### Table of density, minimum direct gap and volume per atom, crystals of space group Imm2

Calculations with PBEsol in VASP 6.6.1 gave density, minimum direct gap and volume per atom for 11 crystals of space group Imm2. The results are listed below. Unlike the other values, the mean atomic mass is fixed by the formula.

```
crystal      density (g/cm³)  minimum direct gap (eV)  mean atomic mass (u)  volume per atom (Å³)
Zn3SeS2                4.638                     1.71                  56.5                  20.2
Mg2CdSnO4              4.458                     1.70                  43.0                  16.0
Al2Ga3P5               3.426                     1.58                  41.8                  20.3
Mg2PbTe2Se             4.686                     1.56                  98.3                  34.8
BaSrMgO3               5.046                     1.53                  49.5                  16.3
Al3In2As3P2            4.166                     1.20                  59.7                  23.8
Zn5TeSeS3              4.873                     1.12                  63.0                  21.5
MgCd2Se3               4.892                     1.11                  81.0                  27.5
Cd2PbTe2Se             5.934                     1.04                 127.7                  35.7
MgZn4O5                5.129                     0.99                  36.6                  11.8
GaInCu2O4              6.342                     0.61                  47.0                  12.3
```

Zn3SeS2 has the largest minimum direct gap in the table, 1.71 eV. The smallest minimum direct gap belongs to GaInCu2O4, with 0.61 eV. Sorted by density, the crystals show a mostly falling minimum direct gap. A crystal with a higher density usually has a smaller minimum direct gap. Compare Zn3SeS2 and Al2Ga3P5. For Zn3SeS2, the density is 4.638 g/cm³, for Al2Ga3P5 it is 3.426 g/cm³. So the density of Zn3SeS2 is higher. But the minimum direct gap of Zn3SeS2, 1.71 eV, is larger than that of Al2Ga3P5, 1.58 eV. The density is almost equal for BaSrMgO3 (5.046 g/cm³) and MgZn4O5 (5.129 g/cm³). The minimum direct gap is not: 1.53 eV for BaSrMgO3, 0.99 eV for MgZn4O5.